### Computed values of mean nearest-neighbour distance and surface energy across films that contain copper

Calculations with PBE in VASP 6.6.1 were carried out for 9 films that contain copper. The table gives the resulting mean nearest-neighbour distance and surface energy.

```
crystal	crystal structure	film	mean nearest-neighbour distance (Å)	surface energy (J/m²)
CuO(101)	P4_2/mmc	5.1 Å	1.8622	0.479
CuS(001)	Cmcm	13.7 Å	2.2148	0.557
Li2CuO2(010)	Immm	5.6 Å	1.9066	0.594
NiCu2(111)	fluorite	6.3 Å	2.3351	0.848
Zn2CuAg(110)	P4/mmm	8.5 Å	2.5911	0.955
NiCu2Sn(001)	Cmcm	8.7 Å	2.5913	0.980
TiCu(11-20)	WC type	4.1 Å	2.5987	1.523
Ni3Cu(100)	I4/mmm	3.5 Å	2.4053	1.963
CoNiCu(11-20)	P3m1	5.0 Å	2.3984	2.043
```

Crystals with a higher surface energy tend to have a larger mean nearest-neighbour distance as well, although the relation is not strict. One departure from the trend concerns CoNiCu(11-20) and NiCu2Sn(001). With a surface energy of 2.043 J/m², CoNiCu(11-20) lies above NiCu2Sn(001) at 0.980 J/m², but its mean nearest-neighbour distance, 2.3984 Å, is smaller than that of NiCu2Sn(001), 2.5913 Å. No crystal in the table exceeds the mean nearest-neighbour distance of TiCu(11-20), which is 2.5987 Å, and none falls below that of CuO(101), which is 1.8622 Å.